**Calculated values of band gap and ionisation energy for films with (001) faces**

Listed below are the band gap and ionisation energy of 18 films with (001) faces, as calculated with MS2 in VASP. The crystal structures had previously been relaxed with PBEsol.

| crystal | crystal structure | film | band gap (eV) | ionisation energy (eV) |
|---|---|---|---|---|
| Ba2PbSe3(001) | – | 9 Å, Ba at the surface | 1.383 | 3.68 |
| Sr2PbSe3(001) | – | 9 Å, Sr at the surface | 1.349 | 4.07 |
| MgZnO2(001) | – | 11 Å, Zn at the surface | 1.477 | 4.47 |
| HfTiO4(001) | P2_1 | 10.1 Å | 2.945 | 4.55 |
| PbSe(001) | – | 9 Å, Pb at the surface | 0.915 | 4.58 |
| Mg2PbSe3(001) | – | 9 Å, Mg at the surface | 0.592 | 5.09 |
| ZnO(001) | rock salt | 6.4 Å | 0.802 | 5.11 |
| Bi2Se3(001) | Pnma | 11.4 Å | 1.246 | 5.55 |
| MgS(001) | rock salt | 7.8 Å | 3.311 | 5.75 |
| SnF2(001) | P4_12_12 | 12.4 Å | 3.466 | 5.84 |
| WPbO4(001) | I4_1/a | 6.0 Å | 2.691 | 6.16 |
| Na2Li3F5(001) | – | 10 Å, Na at the surface | 5.942 | 6.52 |
| Si5Se2O8(001) | – | 9 Å, Se at the surface | 2.821 | 6.72 |
| HfO2(001) | P2_1/c | 10.3 Å | 3.905 | 7.22 |
| RbTcO4(001) | I4_1/a | 6.5 Å | 3.865 | 7.59 |
| MgTa2O6(001) | P4_2/mnm | 18.4 Å | 2.867 | 7.62 |
| LiF(001) | – | 10 Å, Li at the surface | 7.249 | 7.87 |
| SiO2(001) | P4_12_12 | 8.8 Å | 3.986 | 8.24 |

The band gap is largest for LiF(001) (7.249 eV) and smallest for Mg2PbSe3(001) (0.592 eV). Crystals with a higher ionisation energy tend to have a larger band gap as well.

One deviation is seen for Mg2PbSe3(001) compared with Ba2PbSe3(001): the ionisation energy is higher for Mg2PbSe3(001) (5.09 eV) than for Ba2PbSe3(001) (3.68 eV), whereas the band gap of Mg2PbSe3(001) (0.592 eV) is smaller than that of Ba2PbSe3(001) (1.383 eV). Averaged over the 3 crystals that contain fluorine, the band gap is 5.552 eV. For the other crystals, the average is 2.277 eV.